### Data for films with (001) faces that contain arsenic: band gap, mean nearest-neighbour distance and density of states near the Fermi level

The table below lists the band gap, mean nearest-neighbour distance and density of states near the Fermi level of 7 films with (001) faces that contain arsenic, as calculated with r2SCAN in VASP 6.6.1.

| crystal | crystal structure | film | band gap (eV) | mean nearest-neighbour distance (Å) | DOS within 0.2 eV of the Fermi level (states/eV per atom) |
|---|---|---|---|---|---|
| LiCoAs(001) | P4/nmm | 12.1 Å | 0.00 | 2.440 | 0.75 |
| PdAs2(001) | Pa-3 | 9.0 Å | 0.00 | 2.445 | 0.47 |
| RuAs(001) | Pnma | 6.3 Å | 0.00 | 2.437 | 0.70 |
| AlAs(001) | rock salt | 7.9 Å | 0.00 | 2.571 | 0.50 |
| NiAs2(001) | Pnnm | 5.4 Å | 0.00 | 2.270 | 0.53 |
| YAs(001) | rock salt | 11.5 Å | 0.00 | 2.872 | 0.05 |
| PdPtAs4(001) | P2_1/c | 9.0 Å | 0.00 | 2.441 | 0.43 |

Crystals with a larger mean nearest-neighbour distance mostly have a lower density of states near the Fermi level. An exception is found in LiCoAs(001) and NiAs2(001): LiCoAs(001) has the larger mean nearest-neighbour distance of the two (2.440 Å against 2.270 Å), yet its density of states near the Fermi level is higher than that of NiAs2(001) (0.75 states/eV per atom against 0.53 states/eV per atom). AlAs(001) and PdPtAs4(001) constitute a further counterexample. The larger mean nearest-neighbour distance is obtained for AlAs(001), at 2.571 Å compared with 2.441 Å for PdPtAs4(001). Nevertheless, the density of states near the Fermi level of AlAs(001) (0.50 states/eV per atom) is higher than the 0.43 states/eV per atom calculated for PdPtAs4(001). For LiCoAs(001) and PdAs2(001), the mean nearest-neighbour distance is almost equal (2.440 Å and 2.445 Å), while the density of states near the Fermi level is clearly not (0.75 states/eV per atom and 0.47 states/eV per atom). Of the crystals listed, YAs(001) has the largest mean nearest-neighbour distance, at 2.872 Å, and NiAs2(001) the smallest, at 2.270 Å.